Mean nearest-neighbour distance and work function of films that contain copper

We calculated the mean nearest-neighbour distance and work function of 16 films that contain copper with r2SCAN. The runs were done in VASP 6.6.1. The table shows the results.

```
crystal         crystal structure   film  mean nearest-neighbour distance (Å)  work function (eV)
NaCu4S4(11-20)              P-3m1  3.8 Å                                2.194               4.307
LuCoCuP2(100)               I-4m2  3.8 Å                                2.269               4.543
Cu2AsCl(11-20)               P3m1  6.6 Å                                2.305               5.363
AlNiCu(110)                  I4mm  4.1 Å                                2.403               4.677
Ni2Cu5(100)                  C2/m  4.1 Å                                2.407               4.482
Al3CoNiCu(010)               Amm2  8.2 Å                                2.442               4.765
CeCu2Si2(100)              I4/mmm  8.1 Å                                2.482               3.910
CuIr(11-20)                  R-3m  5.3 Å                                2.497               5.000
Al3CuPt(11-20)               P3m1  4.2 Å                                2.501               4.753
Al2CuIr(110)                 Cmme  6.4 Å                                2.511               4.833
AlCu3(100)                   Pmmn  4.2 Å                                2.550               4.683
Cu3Ge(100)                   Pmmn  6.2 Å                                2.568               4.782
Cu3Ag(111)             Cu3Au type  6.4 Å                                2.572               4.760
YCuAs2(100)                P4/nmm  5.8 Å                                2.606               4.441
Cu3Sn(0001)              P6_3/mmc  6.4 Å                                2.620               4.638
Cu2PdSn(010)               P2_1/m  8.8 Å                                2.627               4.661
```

The mean nearest-neighbour distance ranges from 2.194 Å for NaCu4S4(11-20) to 2.627 Å for Cu2PdSn(010). The work function and the mean nearest-neighbour distance show no clear relation in this table.